## Mean nearest-neighbour distance and surface energy for a set of films that contain sulfur

Below are the mean nearest-neighbour distance and surface energy of 19 films that contain sulfur, all calculated in UPET at the PET-OMAD-S level.

| crystal | crystal structure | film | mean nearest-neighbour distance (Å) | surface energy (J/m²) |
|---|---|---|---|---|
| CsLuS2(11-20) | R-3m | 7.9 Å | 2.776 | 0.42 |
| NaLaS2(110) | I4_1/amd | 6.1 Å | 2.763 | 0.72 |
| Pb5Se3S2(110) | C2/m | 4.1 Å | 2.701 | 0.46 |
| BaSnS2(010) | P2_1/c | 11.9 Å | 2.687 | 0.21 |
| Cd5Te4S(11-20) | R3m | 4.5 Å | 2.659 | 0.21 |
| Na4SnS4(001) | P-42_1c | 3.5 Å | 2.572 | 0.34 |
| Ge2SnSe2S(11-20) | P3m1 | 4.0 Å | 2.531 | 0.25 |
| Cd4SeS3(11-20) | P3m1 | 8.5 Å | 2.486 | 0.35 |
| Mg4CdS5(100) | I-4m2 | 6.0 Å | 2.401 | 0.60 |
| ZnCd4Se2S3(100) | Imm2 | 4.1 Å | 2.401 | 0.32 |
| Li2S(110) | antifluorite | 6.1 Å | 2.388 | 0.58 |
| Ba2Ag2CS(11-20) | P-6m2 | 4.3 Å | 2.343 | 0.37 |
| Mg2Zn2SeS3(11-20) | P3m1 | 7.9 Å | 2.332 | 0.48 |
| GaInS3(010) | Cm | 5.7 Å | 2.313 | 0.25 |
| Cu2SnS3(010) | Cc | 17.1 Å | 2.279 | 0.44 |
| Be2Cd3TeS4(100) | I-4m2 | 5.8 Å | 2.279 | 0.40 |
| AlCuS2(110) | I-42d | 5.6 Å | 2.219 | 0.54 |
| Al2CS(11-20) | R3m | 6.9 Å | 1.993 | 1.26 |
| BaCSNCl(010) | P2_1/m | 4.6 Å | 1.937 | 0.19 |

The highest surface energy belongs to Al2CS(11-20) (1.26 J/m²), the lowest to BaCSNCl(010) (0.19 J/m²). No clear link between surface energy and mean nearest-neighbour distance appears in these values. For the 3 crystals that contain barium, the surface energy averages 0.26 J/m². For the others it averages 0.48 J/m².